Using MACE at the MACE-MPA-0 level, the mean nearest-neighbour distance and density were computed for 18 crystals of space group Pnma, and the table below reports them. The mean atomic mass is taken from the chemical formula and does not depend on the calculations.

| crystal | mean nearest-neighbour distance (Å) | density (g/cm³) | mean atomic mass (u) |
|---|---|---|---|
| Cs2Te | 3.8019 | 4.1 | 131.1 |
| Bi2Se3 | 2.8044 | 7.2 | 131.0 |
| CsBaI3 | 3.5535 | 4.1 | 130.2 |
| BiSI | 2.8281 | 6.1 | 122.6 |
| TaSi | 2.4934 | 11.5 | 104.5 |
| CsSnBr3 | 3.0901 | 4.1 | 98.3 |
| CuSbSe2 | 2.4796 | 5.8 | 85.8 |
| MgAuP | 2.5320 | 7.8 | 84.1 |
| Ni3Sn2 | 2.5522 | 9.0 | 82.7 |
| PbF2 | 2.4485 | 8.0 | 81.7 |
| SnPbO3 | 2.1963 | 8.9 | 74.8 |
| VAs | 2.4372 | 6.9 | 62.9 |
| ZnIn2O4 | 2.0240 | 6.3 | 51.3 |
| YCrO3 | 2.0687 | 5.5 | 37.8 |
| NiB | 1.9338 | 7.3 | 34.8 |
| SrH2 | 2.4792 | 3.3 | 29.9 |
| MgTiO3 | 1.9895 | 3.9 | 24.0 |
| LiMgN | 2.1229 | 2.4 | 15.1 |

The largest mean nearest-neighbour distance in this set belongs to Cs2Te (3.8019 Å), and the smallest mean nearest-neighbour distance belongs to NiB (1.9338 Å). For most pairs of crystals in the table, the one whose mean nearest-neighbour distance is larger also has the higher mean atomic mass. One exception is SrH2 compared with SnPbO3. Although the mean nearest-neighbour distance of SrH2 is larger, at 2.4792 Å against 2.1963 Å, its mean atomic mass of 29.9 u is lower than the 74.8 u of SnPbO3.